**Crystals that contain sulfur: effective hole mass and band gap**

The table lists the effective hole mass and band gap of 7 crystals that contain sulfur, calculated with PBEsol in GPAW. All structures used here had been relaxed beforehand with r2SCAN. The mean atomic mass was not a result of the calculations. It followed directly from the formula.

```
crystal,structure,hole mass (mₑ),band gap (eV),mean atomic mass (u)
Zn2AlCuS4,I-42m,0.59,1.58,43.7
ScAlCuAgS4,I-4,1.29,1.50,46.4
HfSnS4,I-4,1.17,1.39,70.9
ZnCdSeS,Pm,0.23,0.81,72.2
Zn4TeSeS2,Pm,0.27,0.64,66.5
Zn2Cd2TeSe2S,P2,0.17,0.55,84.1
Cd4TeSe2S,P-42m,0.13,0.42,95.9
```

Crystals with a larger band gap mostly had a larger effective hole mass as well. Zn2AlCuS4 was an exception when compared with ScAlCuAgS4. Its band gap was larger, 1.58 eV against 1.50 eV, and yet its effective hole mass was smaller, 0.59 mₑ against 1.29 mₑ.

With PBEsol, calculated band gaps usually came out smaller than measured values.